## Calculated bulk modulus, maximum zone-centre phonon frequency without LO shift, minimum optical phonon frequency and density of crystals that contain tellurium

The table below lists the bulk modulus, maximum zone-centre phonon frequency without LO shift, minimum optical phonon frequency and density of 7 crystals that contain tellurium. All values were calculated with PBE in VASP.

```
crystal             bulk modulus (GPa)  max. phonon at Γ, no LO shift (cm⁻¹)  min. optical phonon at Γ (cm⁻¹)  density (g/cm³)
TeSe5 (C2)                          11                                223.11                            48.70              4.9
Sb2Te2S (C2/m)                      14                                223.09                           -51.30              5.4
ZnHg4Te5 (I-4m2)                    36                                164.88                            19.21              7.1
Cd2Hg2Te3Se (Cm)                    36                                152.35                            19.75              6.5
Cd5HgTe4Se2 (P3m1)                  37                                178.43                            14.87              5.8
Zn2CdTe3 (P3m1)                     40                                177.16                            30.50              5.5
Pb3TeSeS (P3m1)                     45                                181.34                            22.94              7.8
```

- On the whole, the density increased with the bulk modulus, so that crystals with a higher bulk modulus mostly had a higher density.
- A comparison of Zn2CdTe3 and ZnHg4Te5 gave a contrary result: Zn2CdTe3 had a higher bulk modulus (40 GPa, against 36 GPa for ZnHg4Te5), but its density was lower (5.5 g/cm³, against 7.1 g/cm³).
- The highest density in the table was found for Pb3TeSeS (7.8 g/cm³), the lowest for TeSe5 (4.9 g/cm³).

In the table of phonon frequencies, negative values denoted imaginary frequencies, which indicated that the structure was not stable in the form considered.